Values of volume per atom and density for 9 crystals of space group P-43m follow. They were calculated with PBEsol in the unnamed plane-wave code. The mean atomic mass requires no calculation, only the formula.

| crystal | volume per atom (Å³) | mean atomic mass (u) | density (g/cm³) |
|---|---|---|---|
| Si7Sn | 21.58 | 39.4 | 3.03 |
| Sc3AlN4 | 13.21 | 27.2 | 3.42 |
| C3N4 | 5.76 | 13.2 | 3.79 |
| VCu3S4 | 18.79 | 46.2 | 4.08 |
| Al3GaSb4 | 29.03 | 79.7 | 4.56 |
| Ga4SbP3 | 22.04 | 61.7 | 4.65 |
| GaIn3P4 | 24.00 | 67.3 | 4.65 |
| Ge7Sn | 24.29 | 78.4 | 5.36 |
| Ga3AlN4 | 11.15 | 36.5 | 5.44 |

On the whole, the mean atomic mass is higher where the volume per atom is larger. Si7Sn is an exception: its volume per atom is larger than that of VCu3S4 (21.58 Å³ against 18.79 Å³), yet its mean atomic mass is lower (39.4 u against 46.2 u). Averaged over the 3 crystals that contain nitrogen, the volume per atom is 10.04 Å³. Over the others it is 23.29 Å³.